Crystals of space group P6_3/mmc: bulk moduli

We calculate the bulk moduli of 10 crystals of space group P6_3/mmc with LDA, running the unnamed code, and collect the results in this table. We derive the mean atomic mass from the chemical formula, not from the calculations.

```
crystal,bulk modulus (GPa),mean atomic mass (u)
TaS2,44,82
Mg2Sn,50,56
PdSb,131,114
TiAs,138,61
Ti2GeC,178,45
Ta2InC,201,122
Cr2GaC,216,46
ZrN,279,53
NbC,329,52
WIr3,403,190
```

In these data, the mean atomic mass does not follow the bulk modulus in any clear way. At 403 GPa, the bulk modulus of WIr3 is the highest in the table. TaS2 sits at the other end with 44 GPa.